This entry collects 12 point defects in crystals that contain tellurium. For each one, the maximum gap near the Fermi level, distance to the site's neighbours and change in volume per atom were calculated with PBEsol, and the runs were done in GPAW.

| crystal | crystal structure | defect | max. gap near the Fermi level (eV) | mean distance to neighbours (Å) | change in volume (%) |
|---|---|---|---|---|---|
| MgCdTe2 | R3m | P-doped, +0.75% biaxial strain in the (0001) plane, cell of 28 atoms | 1.1 | 2.5089 | -1.303 |
| MgCd4Te2Se3 | Cm | Ga-doped, cell of 30 atoms | 0.5 | 2.6048 | -0.184 |
| ZnCdTeSe | R3m | Ag-doped, cell of 28 atoms | 0.5 | 2.6675 | 0.528 |
| Cd2TeS | P3m1 | 12.5% Al | 0.4 | 2.5511 | -0.308 |
| BeTe | wurtzite | 5.56% Bi | 1.8 | 2.4743 | 0.161 |
| ZnGaInTe4 | I-4 | Li-doped, cell of 35 atoms | 1.0 | 2.7338 | -0.403 |
| Zn2TeS | R3m | Bi-doped, cell of 28 atoms | 0.2 | 2.5959 | 0.224 |
| AlCuTe2 | I-42d | Ge-doped, cell of 32 atoms | 0.4 | 2.7449 | 0.726 |
| GeTe | R3m | As-doped, +1.6% biaxial strain in the (0001) plane, cell of 32 atoms | 0.3 | 2.8081 | -1.929 |
| ZnTe | wurtzite | As-doped, cell of 36 atoms | 1.3 | 2.3981 | -1.503 |
| Zn3CdTe2Se2 | Pm | In-doped, cell of 32 atoms | 0.5 | 2.8033 | 2.310 |
| K4TeSe | R-3m | 14.3% I | 1.9 | 3.6196 | 2.901 |

Of all entries, K4TeSe with 14.3% I has the largest maximum gap near the Fermi level (1.9 eV) and Bi-doped Zn2TeS has the smallest maximum gap near the Fermi level (0.2 eV). The distance to the site's neighbours does not appear to depend in any clear way on the maximum gap near the Fermi level for these crystals.